For 14 point defects in crystals that contain tellurium, the change in volume per atom and distance to the site's neighbours were calculated with the unnamed plane-wave code at the r2SCAN level. The results are given in the table.

| crystal | crystal structure | defect | change in volume (%) | mean distance to neighbours (Å) |
|---|---|---|---|---|
| HgTe | zinc blende | As-doped, cell of 32 atoms | −1.71 | 2.576 |
| In2SnTe | I-42d | Ge-doped, cell of 32 atoms | −1.35 | 2.655 |
| GaInTe2 | I4/mcm | 6.25% S | −1.14 | 2.302 |
| SrZrTeO6 | P312 | Ti-doped, cell of 54 atoms | −1.07 | 1.979 |
| CdHg2Te2Se | P3m1 | As-doped, cell of 24 atoms | −0.94 | 2.595 |
| Ga2Te5 | I4/m | 6.25% Zn | −0.83 | 2.667 |
| In2CuAgTe2Se2 | C2 | Sb-doped, cell of 32 atoms | −0.22 | 2.695 |
| Sn3Te2Se | P-3m1 | N-doped, cell of 24 atoms | −0.14 | 2.898 |
| VAg3Te4 | P-43m | 12.5% Bi | −0.10 | 2.775 |
| TaTe4 | P4/mcc | Nb-doped, cell of 40 atoms | 0.01 | 2.903 |
| AlCd2AgTe4 | Pmm2 | Bi-doped, cell of 32 atoms | 0.04 | 2.777 |
| CdCu2GeTe4 | I-42m | 3.12% Bi | 0.17 | 2.695 |
| BeTe | zinc blende | As-doped, cell of 54 atoms | 1.84 | 2.772 |
| Ga4SnSb2Te | I-42m | I-doped, cell of 32 atoms | 2.18 | 2.980 |

The extremes of the distance to the site's neighbours are given by I-doped Ga4SnSb2Te with 2.980 Å at the upper end and by Ti-doped SrZrTeO6 with 1.979 Å at the lower end. A larger distance to the site's neighbours is, in most cases, accompanied by a larger change in volume per atom. A departure from this tendency is seen for N-doped Sn3Te2Se and CdCu2GeTe4 with 3.12% Bi. Although the distance to the site's neighbours of N-doped Sn3Te2Se (2.898 Å) is larger than that of CdCu2GeTe4 with 3.12% Bi (2.695 Å), its change in volume per atom is smaller, at −0.14 % against 0.17 %. Although VAg3Te4 with 12.5% Bi and As-doped BeTe have almost equal distances to the site's neighbours (2.775 Å and 2.772 Å), a clear difference in the change in volume per atom is found, with −0.10 % against 1.84 %.